Crystals of space group Pmc2_1 that contain germanium: mean nearest-neighbour distance, density of states near the Fermi level and lattice parameter c

Below are 6 crystals of space group Pmc2_1 that contain germanium. For each, the table gives mean nearest-neighbour distance, density of states near the Fermi level and lattice parameter c as calculated with r2SCAN in GPAW.

```
crystal   mean nearest-neighbour distance (Å)  DOS within 0.2 eV of the Fermi level (states/eV per atom)  c (Å)
PdIrGe2                                 2.468                                                       0.17  5.573
Pt2SiGe                                 2.433                                                       0.22  5.715
PdPtGe2                                 2.487                                                       0.25  5.766
Ni2SiGe                                 2.293                                                       0.28  5.237
NiPtGe2                                 2.397                                                       0.28  5.527
TiPtSiGe                                2.504                                                       0.51  5.891
```

There is a tendency here. Crystals with a larger lattice parameter c usually have a larger mean nearest-neighbour distance. Compare Pt2SiGe with PdIrGe2. Pt2SiGe has the larger lattice parameter c (5.715 Å against 5.573 Å), but its mean nearest-neighbour distance is smaller (2.433 Å against 2.468 Å). The lattice parameter c of TiPtSiGe is 5.891 Å, the largest here. The lattice parameter c of Ni2SiGe is 5.237 Å, the smallest here.